## Density, density of states near the Fermi level and Drude plasma energy across crystals that contain nitrogen

Listed are 8 crystals that contain nitrogen with their density, density of states near the Fermi level and Drude plasma energy, as calculated with PBE in VASP. Since PBE usually overestimates volumes slightly, the densities it gives are slightly too low.

| crystal | structure | density (g/cm³) | DOS within 0.2 eV of the Fermi level (states/eV per atom) | Drude plasma energy (eV) |
|---|---|---|---|---|
| ZrTi2N3 | Immm | 6.023 | 0.4 | 6.78 |
| TiNbCN | P4/mmm | 6.612 | 0.4 | 7.05 |
| Zr2N | rutile | 6.710 | 0.5 | 3.93 |
| CdCo3N | Pm-3m | 8.857 | 0.9 | 3.47 |
| TaNbCN | R3m | 11.186 | 0.3 | 6.83 |
| Ta2NbCN2 | P3m1 | 12.297 | 0.4 | 3.87 |
| TaMoN | P3m1 | 12.362 | 0.6 | 6.50 |
| W2MoN3 | P-6m2 | 13.522 | 0.5 | 6.71 |

The Drude plasma energy and the density of states near the Fermi level largely run against each other: a higher Drude plasma energy usually comes with a lower density of states near the Fermi level. The trend does not hold for W2MoN3 and Ta2NbCN2. With 6.71 eV against 3.87 eV, the Drude plasma energy of W2MoN3 is higher, while its density of states near the Fermi level, 0.5 states/eV per atom against 0.4 states/eV per atom, is higher.